Table of volume per atom and elastic constant C11 for elemental crystals

All entries in the table come from PET-OMat-S calculations in UPET 0.3.1 and give the volume per atom and elastic constant C11 of 18 elemental crystals.

```
crystal,structure,volume per atom (Å³),C11 (GPa)
K,fcc,73.6,3.4
Rb,bcc,90.2,4.2
Te,P3_221,35.2,32.2
Te,P3_121,35.2,32.3
In,bcc,27.7,43.3
Sn,diamond,36.8,48.7
Mg,P6_3/mmc,22.8,53.7
Sb,bcc,27.3,82.2
Ag,bcc,17.9,84.3
Zr,fcc,23.2,105.7
Cu,bcc,11.8,135.3
Si,diamond,20.4,146.7
Hf,hcp,22.4,181.1
Ti,hcp,17.3,194.2
Nb,P6/mmm,18.7,216.3
V,bcc,13.4,236.1
Co,Fd-3m,11.4,254.3
Ta,P6/mmm,18.7,296.8
```

In most cases, the larger the volume per atom, the lower the elastic constant C11. Compared with Cu, Ta has a larger volume per atom (18.7 Å³ versus 11.8 Å³) and yet a higher elastic constant C11 (296.8 GPa versus 135.3 GPa). For Mg and Hf, the volume per atom is almost the same, 22.8 Å³ and 22.4 Å³, whereas the elastic constant C11 is clearly different, 53.7 GPa and 181.1 GPa.